### Minimum direct gaps of crystals that contain aluminium: calculated values

Scope: 15 crystals that contain aluminium. Quantities: minimum direct gaps. Method: PBEsol, run in SIESTA 5.4.2. The geometries used here come from an earlier relaxation with r2SCAN. The mean atomic mass is not a calculated result. It follows from the chemical formula.

```json
[
  {"crystal": "Al2O3", "structure": "C2/m", "minimum direct gap (eV)": 4.906, "mean atomic mass (u)": 20.39},
  {"crystal": "LaLuAl2O6", "structure": "R32", "minimum direct gap (eV)": 4.781, "mean atomic mass (u)": 46.38},
  {"crystal": "ScAlO3", "structure": "R3c", "minimum direct gap (eV)": 4.736, "mean atomic mass (u)": 23.99},
  {"crystal": "Al7InN8", "structure": "P-3m1", "minimum direct gap (eV)": 3.831, "mean atomic mass (u)": 25.98},
  {"crystal": "LaYAl2O6", "structure": "P4/mmm", "minimum direct gap (eV)": 3.465, "mean atomic mass (u)": 37.78},
  {"crystal": "Y2ScAlO6", "structure": "P-6m2", "minimum direct gap (eV)": 3.059, "mean atomic mass (u)": 34.57},
  {"crystal": "CaAlPO", "structure": "P6_3mc", "minimum direct gap (eV)": 2.967, "mean atomic mass (u)": 28.51},
  {"crystal": "YAlGaInO6", "structure": "R3", "minimum direct gap (eV)": 2.889, "mean atomic mass (u)": 39.64},
  {"crystal": "Sc2AlGaN4", "structure": "I-4", "minimum direct gap (eV)": 2.796, "mean atomic mass (u)": 30.33},
  {"crystal": "Al3Ga5N8", "structure": "P3m1", "minimum direct gap (eV)": 2.617, "mean atomic mass (u)": 33.85},
  {"crystal": "AlIn3O6", "structure": "R3", "minimum direct gap (eV)": 1.791, "mean atomic mass (u)": 46.74},
  {"crystal": "Sc4AlN5", "structure": "I4/m", "minimum direct gap (eV)": 1.067, "mean atomic mass (u)": 27.68},
  {"crystal": "Al3SbAsP", "structure": "Cm", "minimum direct gap (eV)": 0.806, "mean atomic mass (u)": 51.43},
  {"crystal": "Al5GaSb6", "structure": "P3m1", "minimum direct gap (eV)": 0.726, "mean atomic mass (u)": 77.93},
  {"crystal": "AlGaInAs3", "structure": "P3m1", "minimum direct gap (eV)": 0.258, "mean atomic mass (u)": 72.72}
]
```

Of all entries, Al2O3 has the largest minimum direct gap (4.906 eV). The smallest belongs to AlGaInAs3 (0.258 eV). Most crystals with a higher mean atomic mass show a smaller minimum direct gap. One exception is LaLuAl2O6 against Sc4AlN5: LaLuAl2O6 has the higher mean atomic mass (46.38 u against 27.68 u), yet its minimum direct gap is larger (4.781 eV against 1.067 eV). LaLuAl2O6 and AlIn3O6 have nearly the same mean atomic mass (46.38 u and 46.74 u) but clearly different minimum direct gaps (4.781 eV and 1.791 eV). For the 8 crystals that contain oxygen, the mean minimum direct gap is 3.574 eV, compared with 1.729 eV for the others.